Here we look at 16 films that contain aluminium. Their ionisation energy, electron affinity and minimum direct gap were calculated with revTPSS, using VASP, and are collected in the table. A relaxation with r2SCAN preceded these calculations and provided the crystal structures.

| crystal | crystal structure | film | ionisation energy (eV) | electron affinity (eV) | minimum direct gap (eV) |
|---|---|---|---|---|---|
| AlSiP3(001) | Pnma | 9.1 Å | 5.22 | 4.85 | 0.7 |
| Al4GaSb5(100) | Imm2 | 8.7 Å | 4.86 | 4.10 | 0.8 |
| Sc3AlInN5(010) | Imm2 | 6.7 Å | 3.88 | 2.92 | 1.0 |
| AlInSbP(11-20) | R3m | 10.7 Å | 5.05 | 4.21 | 1.0 |
| Al7Sb2As5(110) | – | 14 Å, Sb at the surface | 4.81 | 4.46 | 1.0 |
| AlGa2In2Sb5(11-20) | R3m | 9.0 Å | 4.66 | 3.90 | 1.0 |
| Al2InSb2As(010) | Cm | 8.7 Å | 4.93 | 3.99 | 1.1 |
| AlGa4Sb2As3(11-20) | R3m | 8.3 Å | 4.88 | 4.01 | 1.2 |
| AlGa4Sb5(100) | Imm2 | 4.3 Å | 4.91 | 3.80 | 1.3 |
| Al7As5P2(110) | – | 14 Å, P at the surface | 5.41 | 4.54 | 1.4 |
| AlP(11-20) | wurtzite | 15.4 Å | 5.71 | 3.79 | 1.9 |
| Al5SbAs3P(11-20) | R3m | 4.0 Å | 5.70 | 3.65 | 2.1 |
| Al4SbAsP2(11-20) | R3m | 4.1 Å | 5.72 | 3.65 | 2.1 |
| Al3In2P5(11-20) | R3m | 4.0 Å | 5.82 | 3.61 | 2.3 |
| AlN(10-10) | wurtzite | 16.2 Å | 5.62 | 2.70 | 3.0 |
| Al2O3(100) | C2/m | 11.5 Å | 6.89 | 2.25 | 4.8 |

On the whole, a higher ionisation energy goes with a larger minimum direct gap in this table. Not every pair follows this. Although AlSiP3(001) has a higher ionisation energy than AlGa4Sb2As3(11-20) (5.22 eV against 4.88 eV), its minimum direct gap is smaller (0.7 eV against 1.2 eV). Comparing Al4GaSb5(100) with Sc3AlInN5(010) gives a further exception. With an ionisation energy of 4.86 eV, Al4GaSb5(100) lies above Sc3AlInN5(010) at 3.88 eV, so Al4GaSb5(100) has the higher ionisation energy. Even so, its minimum direct gap of 0.8 eV is smaller than the 1.0 eV found for Sc3AlInN5(010). In this set, no crystal has a minimum direct gap above that of Al2O3(100) (4.8 eV), and none has one below that of AlSiP3(001) (0.7 eV).